This table covers maximum atomic spin moments for 9 crystals of space group Immm. The numbers come from calculations. They were run in VASP with r2SCAN. The mean atomic mass is known from the formula alone. The calculations do not produce it.

```
crystal      max. spin moment of an atom (μB)  mean atomic mass (u)
CrGe2Se2S                                 3.8                 64.54
CrGe2S3                                   3.8                 48.91
Sr2FeO3                                   3.6                 46.51
CsFeS2                                    3.4                 63.22
Hf3Ti3Cr2N8                               2.9                 55.94
Nb3VO8                                    2.2                 38.14
Ca2CoO3                                   1.0                 31.18
Ga2Co3Sn2                                 0.9                 79.09
Al2Os                                     0.3                 81.40
```

The mean atomic mass and the maximum atomic spin moment show no clear relation in this table.